Single layers: effective electron mass and minimum direct gap

We look at the effective electron mass and minimum direct gap of 10 single layers. The numbers are calculated, not measured. The method is r2SCAN+D4, and the program is VASP. These calculations use structures that were relaxed with PBE+D3(BJ).

| crystal | electron mass (mₑ) | minimum direct gap (eV) |
|---|---|---|
| LiIO4 | 1.075 | 3.5 |
| MgAl2S4 | 0.346 | 3.0 |
| Ga2In4Se5S | 0.216 | 2.1 |
| In6TeSe4S | 0.211 | 2.0 |
| InSe | 0.203 | 2.2 |
| GaIn3Se4 | 0.199 | 2.1 |
| GaSe | 0.172 | 2.6 |
| InSbSe3 | 0.153 | 1.5 |
| Sb4Te3Se3 | 0.150 | 1.0 |
| Bi3SbTe6 | 0.113 | 1.3 |

Crystals with a larger effective electron mass mostly have a larger minimum direct gap as well. This is a tendency, not a strict rule. One exception is In6TeSe4S against GaSe. In6TeSe4S has the larger effective electron mass (0.211 mₑ against 0.172 mₑ). Yet its minimum direct gap is smaller: 2.0 eV against 2.6 eV. The effective electron mass is largest for LiIO4 (1.075 mₑ). It is smallest for Bi3SbTe6 (0.113 mₑ).